### Effective hole mass and band gap for a set of crystals that contain sulfur

Calculations with MS2 in GPAW were carried out for 9 crystals that contain sulfur. The table gives the resulting effective hole mass and band gap. The structures used here are those obtained from a relaxation with PBE. The column for mean atomic mass requires no calculation of the kind described above. It is determined by the formula.

```
crystal      structure  hole mass (mₑ)  band gap (eV)  mean atomic mass (u)
Na2BiSbTeS3         Cm           0.664            1.0                    75
Li4InAg3S4       P-43m           1.242            1.1                    50
KLi4Ag3S4        P-43m           0.544            1.2                    43
NaLi4Ag3S4       P-43m           0.531            1.3                    42
Ba2SeS3             P1           1.336            1.7                    75
Zn2SeS            P3m1           0.358            1.7                    60
MgZnCdS3          P3m1           0.509            2.1                    50
Y2MgS4           P-6m2           2.095            2.1                    47
LiGaS2           I-42d           0.614            3.3                    35
```

Of the crystals in the table, Y2MgS4 has the largest effective hole mass (2.095 mₑ) and Zn2SeS the smallest (0.358 mₑ). Within this set, the effective hole mass shows no evident dependence on the mean atomic mass.